**Crystals that contain terbium: degree of spin polarisation near the Fermi level, density, volume per atom and maximum atomic spin moment**

The table lists the degree of spin polarisation near the Fermi level, density, volume per atom and maximum atomic spin moment of 11 crystals that contain terbium. All values were calculated with PBEsol in VASP.

| crystal | structure | degree of spin polarisation (%) | density (g/cm³) | volume per atom (Å³) | max. spin moment of an atom (μB) |
|---|---|---|---|---|---|
| TbTe | rock salt | 90.7 | 8.19 | 29.05 | 5.51 |
| TbTe2 | P4/nmm | 94.0 | 8.13 | 28.19 | 5.65 |
| LiTbBi | half-Heusler | 90.9 | 8.56 | 24.25 | 5.55 |
| LiTbPb | half-Heusler | 95.8 | 8.54 | 24.17 | 5.69 |
| LiTbIn | half-Heusler | 74.7 | 6.46 | 24.05 | 5.77 |
| LiTbSn | half-Heusler | 95.6 | 6.77 | 23.26 | 5.73 |
| TbYAl4 | P6/mmm | 72.9 | 4.81 | 20.47 | 5.81 |
| TbYGa4 | P6/mmm | 70.7 | 7.21 | 20.21 | 5.77 |
| TbZn2Ga | Heusler | 80.2 | 8.48 | 17.60 | 5.66 |
| TbLuFe4 | F-43m | 53.3 | 10.62 | 14.52 | 6.10 |
| TbLuMn4 | F-43m | 57.0 | 10.56 | 14.51 | 6.00 |

As a rule, the volume per atom is smaller in the crystals whose maximum atomic spin moment is larger. The rule is not strict. The trend fails for LiTbIn and TbZn2Ga. Their maximum atomic spin moment values are 5.77 μB and 5.66 μB. Their volume per atom values are 24.05 Å³ and 17.60 Å³. The volume per atom of LiTbIn is larger, although its maximum atomic spin moment is larger. Compare TbTe2 with TbZn2Ga. The maximum atomic spin moment is almost equal, 5.65 μB and 5.66 μB. But the volume per atom is 28.19 Å³ for TbTe2 and 17.60 Å³ for TbZn2Ga. Of all the crystals, TbLuFe4 has the largest maximum atomic spin moment. It is 6.10 μB. At the other end stands TbTe, with 5.51 μB.